# Results for crystals that contain indium: minimum direct gaps

This table gives calculated values of the minimum direct gaps for 8 crystals that contain indium. The calculations used GLLB-SC and were carried out in GPAW 26.7.0. Prior to these calculations, the structures were relaxed with r2SCAN. Of the quantities listed, the mean atomic mass alone is taken from the formula and not from the calculations.

| crystal | structure | minimum direct gap (eV) | mean atomic mass (u) |
|---|---|---|---|
| Ga2InN3 | P6_3mc | 1.39 | 49.38 |
| Al3InSb4 | Amm2 | 1.43 | 85.35 |
| YInN2 | P2_1/m | 1.63 | 57.94 |
| YScIn2N4 | P3m1 | 1.88 | 52.44 |
| Al2GaInP4 | Amm2 | 2.36 | 45.30 |
| Al2InP3 | P3m1 | 3.09 | 43.62 |
| Al2GaInN4 | Cm | 3.26 | 36.82 |
| In2Ge2O7 | C2/m | 4.39 | 44.26 |

Of all the entries, In2Ge2O7 shows the largest minimum direct gap (4.39 eV), while Ga2InN3 shows the smallest minimum direct gap (1.39 eV). In general, the mean atomic mass tends to be lower where the minimum direct gap is larger. YInN2 and Ga2InN3 do not follow the tendency. The minimum direct gap is 1.63 eV for YInN2 and 1.39 eV for Ga2InN3, so larger for YInN2, while the mean atomic mass of YInN2 (57.94 u) is higher than that of Ga2InN3 (49.38 u).